# Table of density and maximum zone-centre phonon frequency without LO shift for crystals that contain oxygen

This table holds calculated density and maximum zone-centre phonon frequency without LO shift for 14 crystals that contain oxygen. I ran the calculations in Quantum ESPRESSO at the PBEsol level.

\begin{tabular}{lrrr}
\hline
crystal & structure & density (g/cm³) & max. phonon at Γ, no LO shift (cm⁻¹) \\
\hline
InGaZnO4 & R3m & 6.39 & 628 \\
Ba2NaBrO6 & Fm-3m & 5.73 & 652 \\
NaCu3O2 & R-3m & 4.79 & 672 \\
SnO2 & rutile & 6.81 & 734 \\
SnO2 & P3\_121 & 5.07 & 758 \\
AlAuO2 & P6\_3/mmc & 9.58 & 778 \\
Ba2ScNbO6 & Fm-3m & 6.13 & 789 \\
Na2NbSbO6 & P4/mmm & 4.86 & 858 \\
BaZrAl2O6 & P4/mmm & 6.01 & 860 \\
Al3NO3 & R-3m & 3.72 & 869 \\
LiGePO4 & I-4 & 3.07 & 966 \\
CaSiO3 & R-3c & 2.84 & 1072 \\
SiO2 & P3\_221 & 2.59 & 1138 \\
BaAl2B2O7 & R32 & 3.01 & 1275 \\
\hline
\end{tabular}

The density of AlAuO2, 9.58 g/cm³, is the highest in the table, and that of SiO2, 2.59 g/cm³, is the lowest. As a rule, the density falls as the maximum zone-centre phonon frequency without LO shift rises in this table, though not in every case. One deviation concerns AlAuO2 and Ba2NaBrO6: with 778 cm⁻¹ against 652 cm⁻¹, AlAuO2 has the higher maximum zone-centre phonon frequency without LO shift, yet its density, 9.58 g/cm³, is higher than the 5.73 g/cm³ of Ba2NaBrO6. The crystals AlAuO2 and Ba2ScNbO6 have nearly the same maximum zone-centre phonon frequency without LO shift (778 cm⁻¹ and 789 cm⁻¹), but their density differs clearly: 9.58 g/cm³ against 6.13 g/cm³.